### Computed volume per atom, net spin moment per atom and formation energy, crystals of space group P6_3/mmc

For each of 8 crystals of space group P6_3/mmc, the file records the volume per atom, net spin moment per atom and formation energy as calculated with PBE using VASP 6.6.1.

| crystal | volume per atom (Å³) | net moment per atom (μB) | formation energy (eV/atom) |
|---|---|---|---|
| LaMnGe3 | 19.29 | 0.391 | -0.456 |
| LuNiP | 16.03 | 0.000 | -1.219 |
| Hf9Mn3MoP | 18.58 | 0.000 | -0.267 |
| Co6Ge4B | 12.59 | 0.000 | -0.205 |
| TiZnSn | 18.29 | 0.280 | -0.095 |
| Nb2GaNi3 | 13.59 | 0.000 | -0.303 |
| Sr2In3Co | 26.17 | 0.140 | -0.195 |
| VHI | 23.66 | 1.000 | 0.122 |

Sorting the table by net spin moment per atom shows that the volume per atom is mostly larger where the net spin moment per atom is larger, though not in every case. The trend does not hold for LaMnGe3 and Sr2In3Co. Although LaMnGe3 has the larger net spin moment per atom of the two (0.391 μB versus 0.140 μB), its volume per atom of 19.29 Å³ is smaller than that of Sr2In3Co (26.17 Å³).